Mean nearest-neighbour distance, transverse speed of sound and Young's modulus for a set of crystals of three elements

For 10 crystals of three elements, the mean nearest-neighbour distance, transverse speed of sound and Young's modulus were calculated in UPET at the PET-OMAD-S level and are listed below.

| crystal | structure | mean nearest-neighbour distance (Å) | transverse speed of sound (km/s) | Young's modulus (GPa) |
|---|---|---|---|---|
| BaPbF4 | P4/mmm | 2.5871 | 1.69 | 50 |
| YNbO4 | C2/c | 1.9533 | 3.39 | 169 |
| TaSiBi | P4/nmm | 2.7276 | 2.44 | 179 |
| PdWSi | Cm | 2.5221 | 2.36 | 188 |
| Ta4C3N | Pm-3m | 2.2119 | 3.20 | 392 |
| Hf2TaC3 | I4/mmm | 2.2435 | 3.57 | 422 |
| BaSrF4 | P4/mmm | 2.5478 | 2.38 | 71 |
| Ga2CdSe4 | I-4 | 2.4538 | 1.93 | 50 |
| TaVB4 | Immm | 1.9459 | 4.88 | 507 |
| LaSn2Pb | P4/mmm | 3.3813 | 1.31 | 41 |

Mean nearest-neighbour distance ranges from 1.9459 Å for TaVB4 up to 3.3813 Å for LaSn2Pb. Crystals with a larger mean nearest-neighbour distance mostly have a lower transverse speed of sound, though not in every case. One exception: TaSiBi has the larger mean nearest-neighbour distance (2.7276 Å against 2.4538 Å for Ga2CdSe4), yet its transverse speed of sound (2.44 km/s) is higher than that of Ga2CdSe4 (1.93 km/s). Similar mean nearest-neighbour distance does not guarantee similar transverse speed of sound: YNbO4 (1.9533 Å, 3.39 km/s) and TaVB4 (1.9459 Å, 4.88 km/s) are a case in point.